We computed effective electron mass and band gap with BLYP in SIESTA 5.4.2 for 10 crystals of four elements, and the table gives the results. The structures used here had already been relaxed with PBE. The mean atomic mass simply comes from the formula and is not an output of the calculations.

| crystal | structure | mean atomic mass (u) | electron mass (mₑ) | band gap (eV) |
|---|---|---|---|---|
| Y2Ni2BiSb | R3m | 104.32 | 0.78 | 0.31 |
| CsAgAuCl3 | Ama2 | 90.68 | 0.88 | 2.00 |
| Cs2Ca2Br3Cl3 | P-6m2 | 69.20 | 0.61 | 4.38 |
| Cs2Ca2Br3Cl3 | P-3m1 | 69.20 | 0.62 | 4.27 |
| MgZn4Se4S | R3m | 63.38 | 0.13 | 1.49 |
| NaHf2HO5 | Cm | 51.22 | 0.64 | 3.03 |
| Al4GaAs4P | R3m | 50.83 | 0.11 | 1.34 |
| La2YAlO6 | P4/mmm | 48.97 | 0.96 | 1.98 |
| NaZr2HO5 | Cm | 31.83 | 1.44 | 2.81 |
| Mg14SiGeN12 | I222 | 21.75 | 0.22 | 1.71 |

The largest effective electron mass in the table belongs to NaZr2HO5 (1.44 mₑ), the smallest to Al4GaAs4P (0.11 mₑ). Sorting the table by effective electron mass does not bring the band gap into any clear order. If we split the table, the 3 crystals that contain oxygen average 1.01 mₑ in effective electron mass, the remaining ones 0.48 mₑ.

Keep in mind that BLYP tends to give band gaps smaller than the measured values. A word of caution: some of these crystals exist only on paper. Calculations of this kind don't show whether all of them can be made.